# Volume per atom and density of crystals of space group Cm

I calculated the volume per atom and density of 6 crystals of space group Cm with PBE, using VASP, and the table lists the results. Mean atomic masses are taken from the formula of each crystal. They are not calculated results.

```
crystal      volume per atom (Å³)  density (g/cm³)  mean atomic mass (u)
Si7GeSn2C2                  19.33             3.80                  44.2
Sc4Al2InN7                  10.91             4.86                  31.9
In6TeC3S2                   23.10             5.49                  76.4
Ga3InBi2SbP                 30.65             6.06                 111.8
IrRuW2O10                   13.30             7.32                  58.6
Bi3SbAsClO4                 19.65             7.80                  92.3
```

The highest density in the table belongs to Bi3SbAsClO4 (7.80 g/cm³), the lowest to Si7GeSn2C2 (3.80 g/cm³). Where one crystal has a higher mean atomic mass than another, its density is usually higher too. The density of Si7GeSn2C2 is lower than that of Sc4Al2InN7 (3.80 g/cm³ against 4.86 g/cm³), even though Si7GeSn2C2 has the higher mean atomic mass (44.2 u against 31.9 u). The lower density of Si7GeSn2C2 comes from its larger volume per atom, 19.33 Å³ compared with 10.91 Å³ for Sc4Al2InN7, which outweighs the heavier atoms.